The table lists the formation energy, Grüneisen parameter and heat capacity at 300 K of 6 crystals of space group Cm that contain selenium, calculated with PET-OMAD-S in UPET 0.3.1.

```
crystal,formation energy (eV/atom),Grüneisen parameter at 300 K,isobaric heat capacity at 300 K (J/(K·mol of atoms))
Mg4Te3Se,-0.9128,0.522,23.5
Cd4TeSe3,-0.5063,0.453,24.2
MgZn3Se4,-0.7956,0.724,23.6
Tl2Bi2TeSe3,-0.3828,1.722,25.4
Cd4Se3S,-0.5783,0.352,23.9
Cd2TeSe,-0.4573,0.440,24.3
```

Tl2Bi2TeSe3 shows the highest formation energy, -0.3828 eV/atom, while Mg4Te3Se shows the lowest formation energy, -0.9128 eV/atom. Sorted by the formation energy, the crystals appear in exactly the same order as sorted by the heat capacity at 300 K. For the 3 crystals that contain cadmium, the mean formation energy is -0.5140 eV/atom. For the remaining crystals it is -0.6971 eV/atom.